## Calculated elastic constant C11 and Young's modulus of crystals of three elements

Calculations with PET-OMat-S in UPET 0.3.1 provided the elastic constant C11 and Young's modulus of the 17 crystals of three elements in the table. Mean atomic masses were computed from the formula of each crystal and are not results of the calculations.

```
crystal	structure	mean atomic mass (u)	C11 (GPa)	Young's modulus (GPa)
Mn2Al3Co	P4/mmm	42	307.2	228
CrMo5N6	P-3m1	51	477.3	494
GeSn5N8	I-4	56	116.1	116
Ni7Si2Ge2	P3m1	56	281.4	115
PrFeS3	cubic perovskite	59	124.6	61
HfNb6N7	R-3m	60	386.0	254
Li2CrTe2	P-4m2	64	37.1	18
CsBiO3	cubic perovskite	78	173.2	141
NbInNi2	P4/mmm	81	160.4	113
ZrRu3C	Pm-3m	81	474.8	401
NiCu2Ir	P3m1	95	332.1	203
In4SbAs3	P-43m	101	65.1	59
LiIn2Ir	Heusler	107	117.3	95
Ru6WMo	P-6m2	111	392.1	289
La2CdCu	P4/mmm	113	66.3	50
FePdPt2	P4/mmm	138	243.5	197
Pb4Te3Se	P4/mmm	161	60.7	47
```

CrMo5N6 has the highest elastic constant C11 of all entries, 477.3 GPa, while Li2CrTe2 has the lowest elastic constant C11, 37.1 GPa. The Young's modulus tends to increase with the elastic constant C11: crystals whose elastic constant C11 is higher mostly have a higher Young's modulus. One deviation concerns Ni7Si2Ge2 and CsBiO3: with 281.4 GPa against 173.2 GPa, Ni7Si2Ge2 has the higher elastic constant C11, yet its Young's modulus, 115 GPa, is lower than the 141 GPa of CsBiO3. Averaged over the 3 crystals that contain indium, the elastic constant C11 is 114.3 GPa, while the other crystals give a mean of 248.0 GPa.